## Calculated maximum atomic spin moments for crystals that contain manganese

Here you will find calculated values of the maximum atomic spin moments for 11 crystals that contain manganese. The calculations were done with PBE in VASP 6.6.1. The column with the mean atomic mass is derived from the formula of each crystal rather than calculated.

| crystal | structure | mean atomic mass (u) | max. spin moment of an atom (μB) |
|---|---|---|---|
| MnFeF4 | Cmmm | 31 | 4.54 |
| MnAu | CsCl type | 126 | 3.88 |
| MnFeSb2O6 | Cm | 45 | 3.81 |
| MgMnNi4Sn2 | P4/mmm | 69 | 3.53 |
| Mn2Be6FeNi20 | Fm-3m | 48 | 3.40 |
| LuMnGe | Pnma | 101 | 3.08 |
| LaMn2Pt2As6 | C2/c | 99 | 2.76 |
| Ta3Mn2C | P4_132 | 111 | 2.46 |
| V6Mn2Fe9B5 | Cm | 44 | 2.09 |
| Mn6Zn2CN | P4/mmm | 49 | 1.85 |
| Mn3Al4Si2 | C2 | 37 | 0.88 |

The largest maximum atomic spin moment in the table belongs to MnFeF4, at 4.54 μB. The smallest belongs to Mn3Al4Si2, at 0.88 μB. The maximum atomic spin moment does not follow the mean atomic mass in any clear way here.